### Computed mean nearest-neighbour distance, shear modulus and Poisson's ratio, crystals that contain selenium

I ran r2SCAN calculations in the unnamed plane-wave code for 11 crystals that contain selenium and collected their mean nearest-neighbour distance, shear modulus and Poisson's ratio in the table below.

```
crystal             mean nearest-neighbour distance (Å)  shear modulus (GPa)  Poisson's ratio
FeSe2 (Pnnm)                                     2.3611               101.97           0.1795
Ca3VSe4 (Pm-3m)                                  2.8994                38.69           0.2203
MgInAsSe (R3m)                                   2.6080                22.49           0.3133
Zn2HgSeS2 (Cm)                                   2.3864                25.96           0.3287
In3Ag3Te5Se (Cm)                                 2.8928                20.51           0.3355
Mg3SeS2 (Imm2)                                   2.4706                20.01           0.3409
ZnCd3Te2SeS (Cm)                                 2.5432                17.15           0.3449
MgCd5Se3S3 (P3m1)                                2.5609                16.49           0.3643
MgCd5SeS5 (P31m)                                 2.5164                17.07           0.3667
HgSe (zinc blende)                               2.6776                13.61           0.3754
Hg4Se3S (Cm)                                     2.6254                13.36           0.3801
```

FeSe2 has the highest shear modulus in the table, 101.97 GPa, and Hg4Se3S has the lowest shear modulus, 13.36 GPa. As a rule in this table, a higher shear modulus goes together with a lower Poisson's ratio. One pair that does not fit is Zn2HgSeS2 (shear modulus 25.96 GPa, Poisson's ratio 0.3287) and MgInAsSe (shear modulus 22.49 GPa, Poisson's ratio 0.3133). The shear modulus of Zn2HgSeS2 is higher, and still its Poisson's ratio is higher.